# Results for point defects in crystals that contain cadmium: change in volume per atom and distance to the site's neighbours

This table gives the change in volume per atom and distance to the site's neighbours of 9 point defects in crystals that contain cadmium as calculated with PBE in VASP.

```
crystal   crystal structure                                                               defect  change in volume (%)  mean distance to neighbours (Å)
CdTe                 P3_121                                           Br-doped, cell of 24 atoms                 1.047                           3.0697
CaCd2P2               P-3m1                                            S-doped, cell of 30 atoms                 0.956                           2.9027
Cd2TeSe                P3m1                                           Bi-doped, cell of 36 atoms                 0.452                           2.8824
Cd5Se4S                 R3m                                                             6.67% Al                -0.348                           2.4237
HgCdTe2               P-4m2                                           Al-doped, cell of 32 atoms                -0.413                           2.6915
CsCdF3                 R-3m    Sr-doped, +3% biaxial strain in the (111) plane, cell of 40 atoms                -0.457                           3.0147
Mg2CdO3               I-4m2                                                               25% Cu                -1.073                           2.0076
CaCdO2               P4/mmm  Al-doped, +3.6% biaxial strain in the (001) plane, cell of 32 atoms                -1.157                           2.0485
Zn2CdTe3               P3m1                                                             16.7% As                -4.319                           2.5851
```

As a rule, where the change in volume per atom is larger, the distance to the site's neighbours is larger too. The tendency does not hold for Bi-doped Cd2TeSe compared with Sr-doped CsCdF3. With 0.452 % its change in volume per atom is larger than the -0.457 % of Sr-doped CsCdF3, while its distance to the site's neighbours of 2.8824 Å is smaller than 3.0147 Å. The comparison of Mg2CdO3 with 25% Cu with Zn2CdTe3 with 16.7% As shows yet another exception of the same kind. With -1.073 %, Mg2CdO3 with 25% Cu has the larger change in volume per atom (against -4.319 % for Zn2CdTe3 with 16.7% As), and still its distance to the site's neighbours, 2.0076 Å, is smaller than the 2.5851 Å obtained for Zn2CdTe3 with 16.7% As.